**Effective hole mass, formation energy, minimum direct gap and volume per atom for crystals that contain zinc**

The effective hole mass, formation energy, minimum direct gap and volume per atom given here for 9 crystals that contain zinc come from PBEsol calculations in GPAW.

```
crystal       structure  hole mass (mₑ)  formation energy (eV/atom)  minimum direct gap (eV)  volume per atom (Å³)
Mg2ZnCdO4            Pm           1.028                      −1.926                    1.410                  12.8
Zn2BeS3            Imm2           0.453                      −0.908                    2.859                  17.4
ZnAl2S4          spinel           0.598                      −1.082                    2.384                  17.8
Zn2Be2Te2SeS       P3m1           0.295                      −0.461                    1.023                  21.6
ZnCd3S4              Cm           0.344                      −0.672                    1.194                  23.2
ZnCdSeS            Pmm2           0.235                      −0.655                    0.910                  23.4
ZnCd4SeS4            Cm           0.268                      −0.649                    0.921                  24.0
ZnCd3SeS3          P3m1           0.314                      −0.627                    0.662                  24.0
Zn3Te2S           I-4m2           0.213                      −0.495                    1.042                  24.7
```

Zn3Te2S has the largest volume per atom in the table (24.7 Å³), Mg2ZnCdO4 the smallest volume per atom (12.8 Å³). As a rule, the effective hole mass is smaller where the volume per atom is larger. Against this, ZnCd3SeS3 has a larger volume per atom than ZnCdSeS (24.0 Å³ against 23.4 Å³) but a larger effective hole mass (0.314 mₑ against 0.235 mₑ).